### Change in volume per atom and distance to the site's neighbours for point defects in crystals that contain titanium

Calculated values of change in volume per atom and distance to the site's neighbours are reported here for 15 point defects in crystals that contain titanium. They were obtained with SevenNet 0.13.0 at the SevenNet-0 level.

```
crystal,crystal structure,defect,change in volume (%),mean distance to neighbours (Å)
TiFe2Sn,Heusler,12.5% Co,0.2,2.62
TiO2,Pnnm,"Bi-doped, −1.2% biaxial strain in the (100) plane, cell of 24 atoms",3.7,2.19
Ti2InN,P6_3/mmc,25% C,1.0,2.12
Ti2NbN3,Immm,"25% W, −2% biaxial strain in the (010) plane",2.4,2.16
Ti7C2N5,C2/m,20% P,6.4,2.37
TiTa2CN2,Pm,16.7% B,0.5,2.21
TiCo2,cubic Laves,"Mo-doped, cell of 24 atoms",-0.1,2.79
TiTa3C4,C2/m,12.5% S,5.1,2.44
TiNbC2,R-3m,12.5% B,1.4,2.25
Ti4O5,I4/m,"F-doped, cell of 36 atoms",0.7,2.30
TiB2,P6/mmm,"Zr-doped, cell of 54 atoms",1.1,2.44
HfTi3O8,Cm,11.1% Sb,1.8,2.02
TiTa2Co9,P3m1,3.7% Ru,0.7,2.38
TiCu,Amm2,5.56% Zr,1.2,2.83
Ti3Nb2C2N3,R3m,25% W,-1.2,2.17
```

The change in volume per atom and the distance to the site's neighbours do not appear to be correlated in any obvious way for these crystals. The distance to the site's neighbours ranges from 2.02 Å for HfTi3O8 with 11.1% Sb to 2.83 Å for TiCu with 5.56% Zr.